Shear modulus, formation energy and bulk modulus across crystals that contain aluminium

We calculated the shear modulus, formation energy and bulk modulus of 14 crystals that contain aluminium with PBEsol, using CP2K, and collected the results in the table below.

```
crystal      structure  shear modulus (GPa)  formation energy (eV/atom)  bulk modulus (GPa)
Al2GaInS6        P-3m1                 30.9                      -0.768                85.2
SrAlSnH           P3m1                 31.9                      -0.453                41.6
AlInS3        P6_3/mmc                 32.4                      -0.806                83.9
Al3GaSb2As2       Fmm2                 33.3                      -0.218                58.1
SrAlSiH           P3m1                 43.6                      -0.464                54.7
YAlGa2N4         P-42m                 54.8                      -0.935               157.6
Al3Ni4Sn         Im-3m                 65.4                      -0.398               160.6
TiAlNi2        Heusler                 73.2                      -0.630               180.8
Ti6AlSnC2        Fm-3m                 75.0                      -0.643               161.7
Sc3AlO6             R3                 92.7                      -3.458               192.3
Al2NiRu         P4/mmm                108.0                      -0.661               188.3
Al2CoRu         P4/mmm                115.8                      -0.560               198.4
AlN           P6_3/mmc                120.9                      -1.423               203.1
TaAlB4            Pmmm                153.7                      -0.365               248.9
```

As a rule, a higher bulk modulus comes with a higher shear modulus here, with some exceptions. The tendency does not hold for Al2GaInS6 and SrAlSiH. With 85.2 GPa, Al2GaInS6 has a higher bulk modulus than SrAlSiH (54.7 GPa), while its shear modulus, 30.9 GPa, is lower than that of SrAlSiH (43.6 GPa). Averaged over the 3 crystals that contain gallium, the shear modulus is 39.7 GPa. For the others it is 83.0 GPa.

Keep in mind that some of these crystals have only been described on paper. The calculations do not tell us whether all of them can be made.